# Elemental crystals, calculated density of states near the Fermi level and density

The 8 elemental crystals in the table come with their density of states near the Fermi level and density. These are TM results from VASP 6.6.1.

| crystal | structure | DOS within 0.2 eV of the Fermi level (states/eV per atom) | density (g/cm³) |
|---|---|---|---|
| Ir | fcc | 0.90 | 22.664 |
| Mo | Fddd | 0.74 | 10.040 |
| Cu | P6_3/mmc | 0.31 | 9.299 |
| Cu | bcc | 0.31 | 9.286 |
| Nb | Fddd | 1.12 | 8.498 |
| In | I4/mmm | 0.41 | 7.639 |
| Ti | Fddd | 2.06 | 4.646 |
| Al | fcc | 0.38 | 2.845 |

The highest density in the table belongs to Ir, at 22.664 g/cm³. The lowest belongs to Al, at 2.845 g/cm³. The density of states near the Fermi level does not follow the density in any obvious way.